# Computed band gap, electron affinity and ionisation energy for films with (10-11) faces

For 8 films with (10-11) faces, the table gives the band gap, electron affinity and ionisation energy as calculated with PBE0@PBE in GPAW. The structures come from a prior relaxation with PBE.

<table>
<tr><th>crystal</th><th>crystal structure</th><th>film</th><th>band gap (eV)</th><th>electron affinity (eV)</th><th>ionisation energy (eV)</th></tr>
<tr><td>Li2SnN2(10-11)</td><td>P-3m1</td><td>10.1 Å</td><td>2.7</td><td>2.2</td><td>4.9</td></tr>
<tr><td>C(10-11)</td><td>P6_3/mmc</td><td>4.8 Å, H-capped</td><td>4.6</td><td>0.4</td><td>4.9</td></tr>
<tr><td>MgSiO3(10-11)</td><td>R-3</td><td>8.0 Å</td><td>5.6</td><td>1.7</td><td>7.3</td></tr>
<tr><td>Li2HfN2(10-11)</td><td>P-3m1</td><td>10.0 Å</td><td>3.0</td><td>1.6</td><td>4.6</td></tr>
<tr><td>NaSbO3(10-11)</td><td>R-3</td><td>9.0 Å</td><td>4.3</td><td>3.8</td><td>8.0</td></tr>
<tr><td>ZnSnO3(10-11)</td><td>R-3</td><td>8.9 Å</td><td>3.5</td><td>5.2</td><td>8.6</td></tr>
<tr><td>In2O3(10-11)</td><td>R-3c</td><td>9.2 Å</td><td>2.9</td><td>5.5</td><td>8.4</td></tr>
<tr><td>In2S3(10-11)</td><td>R-3c</td><td>8.2 Å</td><td>2.9</td><td>4.9</td><td>7.7</td></tr>
</table>

- ZnSnO3(10-11) has the highest ionisation energy in the table (8.6 eV), and Li2HfN2(10-11) has the lowest ionisation energy (4.6 eV).
- Crystals with a larger electron affinity tend to have a higher ionisation energy as well, although the trend is not strict.
- The tendency does not hold for Li2SnN2(10-11) and MgSiO3(10-11). With an electron affinity of 2.2 eV, Li2SnN2(10-11) exceeds MgSiO3(10-11) (1.7 eV) in this respect, but its ionisation energy of 4.9 eV is lower than that of MgSiO3(10-11), which is 7.3 eV.
- For the 4 crystals that contain oxygen, we find a mean ionisation energy of 8.1 eV. The remaining crystals average 5.5 eV.